Calculations with PET-OMAD-S, performed in UPET 0.3.1, provide the mean nearest-neighbour distances of the 10 crystals that contain oxygen gathered in the following table. Unlike the other columns, the mean atomic mass is fixed by the formula and needs no calculation. A calculation of this type cannot tell us whether each crystal is possible to make. Some of those listed have only been described on paper.

```
crystal	mean nearest-neighbour distance (Å)	mean atomic mass (u)
LaScAl2O6 (P-3m1)	1.94	33
Sr2TiRuO6 (P4/mmm)	2.09	42
Ga3InO6 (R3)	1.96	42
SrBi2O6 (P-31m)	2.17	67
HfSi2SnO8 (P2)	1.83	40
CO2 (P2_1/c)	1.37	15
NaLiTa2Ge2O10 (C2)	1.85	44
ZrTiSnPb3O9 (Cm)	2.07	68
LiNbZnO4 (P4_122)	1.93	33
SiO2 (Fddd)	1.62	20
```

Of all entries, SrBi2O6 shows the largest mean nearest-neighbour distance and CO2 the smallest. On the whole, the mean atomic mass is higher where the mean nearest-neighbour distance is larger, although the trend is not strict. Not every pair follows this pattern. Although LaScAl2O6 has a larger mean nearest-neighbour distance than NaLiTa2Ge2O10, 1.94 Å versus 1.85 Å, its mean atomic mass of 33 u is lower than that of NaLiTa2Ge2O10, which is 44 u. The crystals Sr2TiRuO6 and ZrTiSnPb3O9 have nearly the same mean nearest-neighbour distance, 2.09 Å and 2.07 Å, yet their mean atomic masses differ clearly, at 42 u and 68 u.